## Table of formation energy and mean nearest-neighbour distance for crystals that contain tantalum

The 14 crystals that contain tantalum below are listed with their formation energy and mean nearest-neighbour distance, computed by r2SCAN in VASP 6.6.1.

```
crystal      structure  formation energy (eV/atom)  mean nearest-neighbour distance (Å)
TaAlO4            P2_1                      −3.141                                 1.90
LiTaO3            Cmcm                      −2.769                                 1.90
KLiTaNbO6           R3                      −2.843                                 2.00
Sr2TaAlO6        Fm-3m                      −3.411                                 2.09
TaMoN            I-4m2                      −0.736                                 2.14
Ta4PtSnC4         P3m1                      −0.003                                 2.15
HfTiTaN3         P-3m1                      −1.645                                 2.18
TiTa3C4           Cmmm                      −0.847                                 2.21
TaNbC2              Cm                      −0.720                                 2.22
ZrTaN2           P-3m1                      −1.296                                 2.24
TaCu3S4          P-43m                      −0.734                                 2.33
NaLiTaNbSe6         Cm                      −0.849                                 2.46
Zr2TiTaSi8        Amm2                      −0.520                                 2.53
TaNbW2Si5           Cm                      −0.234                                 2.57
```

The formation energy is highest for Ta4PtSnC4 and lowest for Sr2TaAlO6, at −0.003 eV/atom and −3.411 eV/atom respectively. Crystals with a larger mean nearest-neighbour distance tend to have a higher formation energy. A deviation: NaLiTaNbSe6 has mean nearest-neighbour distance 2.46 Å and formation energy −0.849 eV/atom, while Ta4PtSnC4 has mean nearest-neighbour distance 2.15 Å and formation energy −0.003 eV/atom. Although the mean nearest-neighbour distance of NaLiTaNbSe6 is larger, its formation energy is lower. Another exception concerns ZrTaN2 and TaMoN. Although ZrTaN2 has a larger mean nearest-neighbour distance than TaMoN (2.24 Å against 2.14 Å), its formation energy is lower: −1.296 eV/atom against −0.736 eV/atom. Mean formation energy: −3.041 eV/atom for the 4 crystals that contain oxygen, −0.758 eV/atom for the rest.